# Calculated minimum optical phonon frequency, shear modulus, elastic constant C11 and density of crystals of space group P-6m2

The table below lists the minimum optical phonon frequency, shear modulus, elastic constant C11 and density of 9 crystals of space group P-6m2, all calculated with PET-OMat-S+D3(BJ) in UPET 0.3.1.

| crystal | min. optical phonon at Γ (cm⁻¹) | shear modulus (GPa) | C11 (GPa) | density (g/cm³) |
|---|---|---|---|---|
| LaScO3 | 100 | 36 | 151 | 4.15 |
| CsZnP | 60 | 21 | 93 | 4.55 |
| CsZnAs | 59 | 19 | 80 | 4.97 |
| CsZnSb | 55 | 18 | 71 | 4.95 |
| Sr3Se2S | 37 | 27 | 76 | 4.30 |
| Ba3Se2S | 31 | 21 | 60 | 4.78 |
| GaInSeS | 19 | 16 | 79 | 4.85 |
| InSe | 19 | 15 | 63 | 5.49 |
| Ga2TeSe | 19 | 17 | 79 | 5.28 |

The density and the shear modulus broadly run against each other: where the density is higher, the shear modulus is usually lower. A counterexample is provided by CsZnAs and GaInSeS. With a density of 4.97 g/cm³, CsZnAs lies above GaInSeS at 4.85 g/cm³, but its shear modulus, at 19 GPa, is higher than the 16 GPa found for GaInSeS.